### Crystals of space group I-42m that contain oxygen, computed lattice parameter c and volume per atom

For 6 crystals of space group I-42m that contain oxygen, lattice parameter c and volume per atom were computed. The method was AM05, and the program was VASP 6.6.1. The table shows the results.

```
crystal    c (Å)  volume per atom (Å³)
BaSrZr2O6  8.381                  14.2
CaZr2PbO6  8.325                  13.5
CaTi2PbO6  7.857                  11.6
LaLuAl2O6  7.501                  10.3
LuYAl2O6   7.369                   9.8
LuScAl2O6  7.241                   9.5
```

Sorting by lattice parameter c and sorting by volume per atom give exactly the same list.